## Results for crystals that contain lead: band gaps

We calculated the band gaps of 8 crystals that contain lead. The calculations used PW91 and were run in SIESTA. The structures used here were relaxed with PBEsol before these calculations were made. Unlike the other columns, the mean atomic mass was not calculated. It is taken from the formula.

| crystal | structure | band gap (eV) | mean atomic mass (u) |
|---|---|---|---|
| SrZr2PbO6 | Pmm2 | 3.4 | 57.33 |
| Ba3Nb2PbO9 | P6_3/mmc | 2.7 | 63.27 |
| TiSnPb2O6 | P4/mmm | 1.8 | 67.70 |
| ZrSnPb2O6 | P4/mmm | 2.4 | 72.03 |
| NbSnPb2O6 | P4/mmm | 0.0 | 72.20 |
| Mn2Cu2PbAs | P4mm | 0.0 | 86.52 |
| Ag2Pb2TeC | P-6m2 | 0.0 | 128.29 |
| Pb3AsN | Pnma | 0.0 | 142.11 |

A similar mean atomic mass does not mean a similar band gap. ZrSnPb2O6 has 72.03 u and NbSnPb2O6 has 72.20 u, but their band gaps are 2.4 eV and 0.0 eV. In general, a higher mean atomic mass goes with a smaller band gap. ZrSnPb2O6 and TiSnPb2O6 go against this. ZrSnPb2O6 has a higher mean atomic mass (72.03 u against 67.70 u), yet its band gap is larger (2.4 eV against 1.8 eV). The mean band gap is 2.1 eV for the 5 crystals that contain oxygen, and 0.0 eV for the others.